The table lists distance to the site's neighbours and change in volume per atom for 12 phosphorus-doped crystals. All values were calculated with LDA in GPAW 26.7.0.

```
crystal	crystal structure	defect	mean distance to neighbours (Å)	change in volume (%)
Cd2TeSe	P-4m2	P-doped, cell of 32 atoms	2.452	-2.2
SiC	R-3m	P-doped, cell of 28 atoms	1.835	-1.1
Zn4CdSe2S3	R3m	P-doped, cell of 30 atoms	2.270	-1.0
Si2GeSn	P-4m2	P-doped, +2.4% biaxial strain in the (001) plane, cell of 32 atoms	2.373	-1.0
GeC7	P-43m	P-doped, cell of 64 atoms	1.716	-0.8
Mg3SeS2	P-3m1	P-doped, cell of 24 atoms	2.621	-0.7
Si2Ge	P3m1	P-doped, cell of 48 atoms	2.377	-0.3
Ge7Sn	P3m1	P-doped, cell of 32 atoms	2.433	-0.3
Zn4SeS3	P3m1	P-doped, cell of 32 atoms	2.269	0.0
Ta2O5	Cmmm	P-doped, cell of 28 atoms	2.013	1.7
TaNbN2	Pmm2	P-doped, cell of 32 atoms	2.326	3.1
VB2	P6/mmm	P-doped, cell of 24 atoms	1.848	4.1
```

No clear link between distance to the site's neighbours and change in volume per atom appears here. The distance to the site's neighbours of P-doped SiC is 1.835 Å, that of P-doped VB2 is 1.848 Å, nearly the same. The change in volume per atom is -1.1 % for P-doped SiC but 4.1 % for P-doped VB2.